**Overview of the longitudinal speed of sound, transverse speed of sound and bulk modulus of crystals of four elements**

For 9 crystals of four elements, I calculated the longitudinal speed of sound, transverse speed of sound and bulk modulus with PET-OMat-S as implemented in UPET. The results are collected in the following table.

<table>
<tr><th>crystal</th><th>longitudinal speed of sound (km/s)</th><th>transverse speed of sound (km/s)</th><th>bulk modulus (GPa)</th></tr>
<tr><td>AlFe2BiO6 (R3)</td><td>6.13</td><td>3.210</td><td>153.8</td></tr>
<tr><td>Nb4WCN4 (P3m1)</td><td>7.81</td><td>4.542</td><td>313.3</td></tr>
<tr><td>ZrAl2W3C2 (P3m1)</td><td>5.39</td><td>3.000</td><td>178.7</td></tr>
<tr><td>NbV2SnO8 (Immm)</td><td>7.49</td><td>4.096</td><td>179.3</td></tr>
<tr><td>MnCoNi2B2 (Cm)</td><td>6.62</td><td>3.451</td><td>218.1</td></tr>
<tr><td>NbAlCoNi (Pmmm)</td><td>5.80</td><td>2.706</td><td>175.6</td></tr>
<tr><td>Al3InAg4Te8 (C2)</td><td>3.39</td><td>1.705</td><td>40.3</td></tr>
<tr><td>Hf2NbAlO8 (Cmm2)</td><td>6.85</td><td>3.787</td><td>198.1</td></tr>
<tr><td>Zr2Hf3TiN6 (P2/m)</td><td>6.44</td><td>3.644</td><td>242.8</td></tr>
</table>

In general, the transverse speed of sound is higher where the bulk modulus is higher, though not in every case. This does not hold for MnCoNi2B2 and NbV2SnO8. Although the bulk modulus of MnCoNi2B2 is higher (218.1 GPa compared with 179.3 GPa), its transverse speed of sound of 3.451 km/s is lower than the 4.096 km/s of NbV2SnO8.